Calculated defect formation energy, maximum shift of a host atom, density of states near the Fermi level and outward shift of the neighbours for 14 oxygen vacancies in crystals that contain oxygen (PBEsol, the unnamed code).

```
crystal     crystal structure                                              defect  defect formation energy (eV)  max. shift of a host atom (Å)  DOS within 0.4 eV of the Fermi level (states/eV per atom)  mean outward shift of neighbours (Å)
Ti6NO2                  P-31m                         O vacancy, cell of 26 atoms                          5.67                           0.04                                                       0.69                                 0.032
NaTiO2                    R3m           O vacancy (3-fold site), cell of 27 atoms                          5.92                           0.04                                                       0.44                                 0.009
Ba2LuCu3O6             P4/mmm           O vacancy (5-fold site), cell of 47 atoms                          4.16                           0.08                                                       0.23                                -0.061
Sr4AlMoO8                Cmmm          O vacancy (next to 1 Mo), cell of 27 atoms                          5.87                           0.08                                                       0.29                                -0.001
Ti5Ge3O              P6_3/mcm                         O vacancy, cell of 35 atoms                          4.82                           0.08                                                       0.59                                 0.039
Ba6NO3F2                 C2/m           O vacancy (site 1 of 2), cell of 35 atoms                          5.97                           0.12                                                       0.27                                 0.104
MnO2                 P4_2/mnm                         O vacancy, cell of 23 atoms                          0.42                           0.15                                                       0.32                                 0.084
Na2IrO3                  C2/m           O vacancy (site 2 of 2), cell of 35 atoms                          3.42                           0.19                                                       0.50                                -0.006
Sr2NbRuO6                I4/m           O vacancy (6-fold site), cell of 29 atoms                          4.92                           0.20                                                       0.32                                -0.085
Mn2ZnO6                 P-31m                         O vacancy, cell of 26 atoms                          0.88                           0.28                                                       0.39                                 0.268
Hf2WMoO10                  Cm           O vacancy (site 7 of 8), cell of 27 atoms                          3.27                           0.37                                                       0.11                                 0.312
Ba3FeBi2O9              P-3m1          O vacancy (next to 2 Bi), cell of 29 atoms                          1.55                           0.47                                                       0.19                                -0.184
RuWO4                 P-42_1m  O vacancy (next to 2 Ru and 1 W), cell of 23 atoms                          4.20                           0.50                                                       0.31                                -0.285
LiNiP2O7                   C2           O vacancy (site 2 of 4), cell of 32 atoms                          1.34                           1.23                                                       0.39                                 1.177
```

No clear trend links the defect formation energy to the outward shift of the neighbours here.

Neutral defects only, with energies taken relative to the pure elements as the source and sink of atoms.